Below, the change in volume per atom and distance to the site's neighbours are listed for 12 vanadium-doped crystals. These values were obtained from calculations with SevenNet-0 in SevenNet.

```
crystal,crystal structure,defect,change in volume (%),mean distance to neighbours (Å)
Cs2PtBr6,Fm-3m,"V-doped, cell of 36 atoms",0.300,2.49
TiO2,Pnnm,"V-doped, −1.2% biaxial strain in the (100) plane, cell of 24 atoms",-0.069,1.96
BaSr2Ti3O9,P-3m1,"V-doped, cell of 30 atoms",-0.443,1.97
TiCo2,cubic Laves,"V-doped, cell of 24 atoms",-0.532,2.76
LiTaO3,R3c,"V-doped, cell of 70 atoms",-0.604,1.94
SrMoO4,I4_1/a,"V-doped, cell of 24 atoms",-0.695,1.75
Sr2RuSnO6,I4/m,"V-doped, cell of 40 atoms",-0.748,1.99
TaCo4Mo,F-43m,"V-doped, cell of 24 atoms",-0.815,2.78
Li2NbOsO6,R-3,"V-doped, cell of 40 atoms",-1.327,1.95
TaIrO4,Pmn2_1,"V-doped, cell of 24 atoms",-1.361,2.09
Ba2ZrSnO6,P4/mmm,"V-doped, cell of 40 atoms",-1.361,2.01
Ba2SrSn3O9,P4/mmm,"V-doped, cell of 30 atoms",-2.066,1.99
```

When the crystals are compared by change in volume per atom and by distance to the site's neighbours, no clear connection between the two is found. The 9 crystals that contain oxygen have a mean distance to the site's neighbours of 1.96 Å, and the others one of 2.68 Å.